Table of Fermi velocity and density of states near the Fermi level for crystals that contain germanium

Calculations with PW91 in GPAW 26.7.0 yield the Fermi velocity and density of states near the Fermi level of 6 crystals that contain germanium, which the table collects. All structures used here had first been relaxed with PBEsol. The mean atomic mass is not a result of the calculations but follows directly from the formula.

```json
[
  {"crystal": "CoGe", "structure": "zinc blende", "mean atomic mass (u)": 66, "mean Fermi velocity (×10⁵ m/s)": 5.1, "DOS within 0.2 eV of the Fermi level (states/eV per atom)": 0.6},
  {"crystal": "TiTaGe2", "structure": "Cmmm", "mean atomic mass (u)": 94, "mean Fermi velocity (×10⁵ m/s)": 4.4, "DOS within 0.2 eV of the Fermi level (states/eV per atom)": 0.5},
  {"crystal": "TiNbGe2", "structure": "Cmmm", "mean atomic mass (u)": 72, "mean Fermi velocity (×10⁵ m/s)": 4.1, "DOS within 0.2 eV of the Fermi level (states/eV per atom)": 0.5},
  {"crystal": "CoGe", "structure": "P6_3/mmc", "mean atomic mass (u)": 66, "mean Fermi velocity (×10⁵ m/s)": 3.3, "DOS within 0.2 eV of the Fermi level (states/eV per atom)": 0.9},
  {"crystal": "TiVGe2", "structure": "Cmmm", "mean atomic mass (u)": 61, "mean Fermi velocity (×10⁵ m/s)": 3.2, "DOS within 0.2 eV of the Fermi level (states/eV per atom)": 0.7},
  {"crystal": "PdGeO2", "structure": "R-3m", "mean atomic mass (u)": 53, "mean Fermi velocity (×10⁵ m/s)": 2.5, "DOS within 0.2 eV of the Fermi level (states/eV per atom)": 0.6}
]
```

Crystals with a higher Fermi velocity tend to have a higher mean atomic mass as well, though not without exception. The tendency does not hold for CoGe (zinc blende) and TiNbGe2. Although CoGe (zinc blende) has a higher Fermi velocity (5.1 ×10⁵ m/s, compared with 4.1 ×10⁵ m/s), its mean atomic mass is lower: 66 u against 72 u. The series TiVGe2 3.2 ×10⁵ m/s, TiNbGe2 4.1 ×10⁵ m/s, TiTaGe2 4.4 ×10⁵ m/s replaces one element by the next one down its group, and each replacement raises the Fermi velocity. The Fermi velocity ranges from 2.5 ×10⁵ m/s for PdGeO2 to 5.1 ×10⁵ m/s for CoGe (zinc blende).